## Calculated defect formation energy and maximum gap near the Fermi level of silicon vacancies in crystals that contain carbon

Below are calculated defect formation energy and maximum gap near the Fermi level for 7 silicon vacancies in crystals that contain carbon. The values come from r2SCAN calculations run in the unnamed plane-wave code.

```
crystal    crystal structure                                                                                defect  defect formation energy (eV)  max. gap near the Fermi level (eV)
Si3SnC4                 P3m1  Si vacancy (site 2 of 3), −1.5% biaxial strain in the (0001) plane, cell of 31 atoms                           7.4                               0.594
Si2SnC3                   Cm                                            Si vacancy (site 1 of 4), cell of 23 atoms                           6.8                               1.318
SiC                   P6_3mc                                            Si vacancy (site 1 of 2), cell of 31 atoms                           6.6                               0.728
SiC4                    R-3m                                                          Si vacancy, cell of 69 atoms                           6.1                               1.159
TiSiC2                    Cm                                            Si vacancy (site 4 of 5), cell of 39 atoms                           6.0                               0.463
ZrSiC2                  P3m1                                            Si vacancy (site 2 of 2), cell of 31 atoms                           5.7                               1.093
Si4GeSnC4                I-4                                                          Si vacancy, cell of 39 atoms                           3.9                               0.723
```

The Si vacancy in Si3SnC4 has the highest defect formation energy in the table (7.4 eV), and the Si vacancy in Si4GeSnC4 has the lowest defect formation energy (3.9 eV). The maximum gap near the Fermi level does not follow the defect formation energy in any clear way.